Each of the 16 crystals of space group P4/mmm in this table has its bulk modulus, minimum optical phonon frequency and density given, calculated with LDA in SIESTA.

```
crystal    bulk modulus (GPa)  min. optical phonon at Γ (cm⁻¹)  density (g/cm³)
ScBN2                   229.1                           −752.5             3.90
Ba2TaPO6                156.4                           −645.3             7.41
ZnCdSn2O4               140.0                           −258.8             7.41
YScN2                   196.1                           −137.6             5.34
CaCuSe2                  60.4                            −65.6             5.03
Sr2AsF                   53.0                            −26.3             4.53
ReMoO6                  257.4                             31.8             5.94
CsZn4AsP2                50.2                             38.8             5.41
Ca2MgAsN                 79.1                             60.1             3.50
InSb2BrO4                91.5                             63.7             6.80
BaSrH4                   36.9                             95.2             3.57
YInN2                   172.9                            120.7             7.18
RhW                     345.6                            140.2            16.72
ZrWC2                   323.0                            169.4            11.17
Li3Sb                    35.1                            220.0             3.41
FeNi                    246.3                            228.4             9.21
```

The minimum optical phonon frequency ranges from −752.5 cm⁻¹ for ScBN2 up to 228.4 cm⁻¹ for FeNi. No clear link between the minimum optical phonon frequency and the density shows up in these rows.

Read a minus sign in the frequency column as an imaginary frequency. That tells us the structure, as set up, is not stable.